### Crystals of space group P-6m2: densities

We calculated the densities of 16 crystals of space group P-6m2 with PBE, using VASP, and collected the results in the table. The mean atomic mass is not a calculated result. It follows directly from the formula.

<table>
<tr><th>crystal</th><th>density (g/cm³)</th><th>mean atomic mass (u)</th></tr>
<tr><td>TiB4</td><td>3.26</td><td>18.22</td></tr>
<tr><td>Al3B2P</td><td>2.54</td><td>22.26</td></tr>
<tr><td>Zn2BeO3</td><td>4.54</td><td>31.29</td></tr>
<tr><td>Sc2GaN3</td><td>4.49</td><td>33.61</td></tr>
<tr><td>ZrTi2B3</td><td>4.73</td><td>36.56</td></tr>
<tr><td>Be2CdS</td><td>4.65</td><td>40.62</td></tr>
<tr><td>SrAlO</td><td>3.58</td><td>43.53</td></tr>
<tr><td>Cu3O2</td><td>6.60</td><td>44.53</td></tr>
<tr><td>Si3Sn</td><td>4.28</td><td>50.74</td></tr>
<tr><td>Mn3Cu</td><td>8.47</td><td>57.09</td></tr>
<tr><td>SiGe5</td><td>5.81</td><td>65.21</td></tr>
<tr><td>Cd2SO</td><td>6.48</td><td>68.22</td></tr>
<tr><td>Sn2TeO3</td><td>5.08</td><td>68.84</td></tr>
<tr><td>ZrWN2</td><td>11.15</td><td>75.77</td></tr>
<tr><td>Pt3Ge2</td><td>13.99</td><td>146.10</td></tr>
<tr><td>Bi4Te3</td><td>8.80</td><td>174.10</td></tr>
</table>

The density ranges from 2.54 g/cm³ for Al3B2P up to 13.99 g/cm³ for Pt3Ge2. Compare the mean atomic mass and density columns: a higher mean atomic mass tends to go with a higher density. One pair that goes against it is Si3Sn (mean atomic mass 50.74 u, density 4.28 g/cm³) and ZrTi2B3 (mean atomic mass 36.56 u, density 4.73 g/cm³). Si3Sn has the higher mean atomic mass, yet its density is lower. Density is mean atomic mass over volume per atom. For Si3Sn the volume per atom is 19.7 Å³ and for ZrTi2B3 it is 12.8 Å³, so Si3Sn ends up less dense even though its atoms are heavier. Likewise, SrAlO has a higher mean atomic mass than Zn2BeO3 (43.53 u and 31.29 u), while its density is lower (3.58 g/cm³ and 4.54 g/cm³). Why is SrAlO less dense than Zn2BeO3 when its atoms are heavier? Density is mean atomic mass divided by volume per atom, and the volume per atom of SrAlO is 20.2 Å³, compared with 11.5 Å³ for Zn2BeO3. That explains it. The 3 crystals that contain boron have a mean density of 3.51 g/cm³, the others one of 6.76 g/cm³. With PBE, volumes are usually a little larger than measured, which makes the densities a little too low.